### Magnesium interstitials: maximum shift of a host atom and gap between filled and empty levels

All 9 magnesium interstitials in the table were run with PBEsol in VASP, and the columns give maximum shift of a host atom and gap between filled and empty levels.

```json
[
  {"crystal": "MgSe", "crystal structure": "wurtzite", "defect": "Mg interstitial, cell of 37 atoms", "max. shift of a host atom (Å)": 0.24, "gap between filled and empty levels (eV)": 0.57},
  {"crystal": "MgZnW2O8", "crystal structure": "P2", "defect": "Mg interstitial, cell of 25 atoms", "max. shift of a host atom (Å)": 0.28, "gap between filled and empty levels (eV)": 0.06},
  {"crystal": "Mg2SiSnN4", "crystal structure": "I-4", "defect": "Mg interstitial, cell of 33 atoms", "max. shift of a host atom (Å)": 0.52, "gap between filled and empty levels (eV)": 0.00},
  {"crystal": "Ba2MgWO6", "crystal structure": "Fm-3m", "defect": "Mg interstitial, cell of 31 atoms", "max. shift of a host atom (Å)": 0.55, "gap between filled and empty levels (eV)": 0.00},
  {"crystal": "Mg4TeSe3", "crystal structure": "P-43m", "defect": "Mg interstitial, cell of 33 atoms", "max. shift of a host atom (Å)": 0.75, "gap between filled and empty levels (eV)": 0.63},
  {"crystal": "BaSrMgTeO6", "crystal structure": "F-43m", "defect": "Mg interstitial, cell of 41 atoms", "max. shift of a host atom (Å)": 0.96, "gap between filled and empty levels (eV)": 1.16},
  {"crystal": "MgZnO2", "crystal structure": "Pmc2_1", "defect": "Mg interstitial, cell of 33 atoms", "max. shift of a host atom (Å)": 1.13, "gap between filled and empty levels (eV)": 1.53},
  {"crystal": "Mg2ZnHg2Te5", "crystal structure": "Cm", "defect": "Mg interstitial, cell of 31 atoms", "max. shift of a host atom (Å)": 2.67, "gap between filled and empty levels (eV)": 0.80},
  {"crystal": "Mg2Zn2SeS3", "crystal structure": "P3m1", "defect": "Mg interstitial, cell of 33 atoms", "max. shift of a host atom (Å)": 2.84, "gap between filled and empty levels (eV)": 0.63}
]
```

Crystals with a larger maximum shift of a host atom mostly have a larger gap between filled and empty levels as well, though not in every case. Compare the Mg interstitial in Ba2MgWO6 with the Mg interstitial in MgSe: the Mg interstitial in Ba2MgWO6 has the larger maximum shift of a host atom, 0.55 Å against 0.24 Å, while its gap between filled and empty levels of 0.00 eV is smaller than the 0.57 eV of the Mg interstitial in MgSe. Of all entries, the Mg interstitial in Mg2Zn2SeS3 shows the largest maximum shift of a host atom, 2.84 Å, and the Mg interstitial in MgSe the smallest, 0.24 Å.